This table holds calculated density of states near the Fermi level and lattice parameter a for 8 crystals with the rutile structure. The method was PBEsol, and the program was VASP. Mean atomic mass comes from the formula, not from the calculations.

```
crystal  DOS within 0.2 eV of the Fermi level (states/eV per atom)  mean atomic mass (u)   a (Å)
TiH2                                                          0.31                    17  3.8382
MnO2                                                          0.25                    29  4.3760
PtO2                                                          0.51                    76  4.5187
PdF2                                                          0.76                    48  4.8109
Mo2N                                                          0.71                    69  5.0023
Hf2N                                                          0.41                   124  5.2881
Zr2N                                                          0.51                    65  5.3708
GeTe2                                                         0.82                   109  6.5776
```

In most cases, where the mean atomic mass is higher, the lattice parameter a is larger. Not all pairs follow the trend. PtO2 has a higher mean atomic mass than Zr2N (76 u vs. 65 u). Its lattice parameter a is smaller, though: 4.5187 Å vs. 5.3708 Å.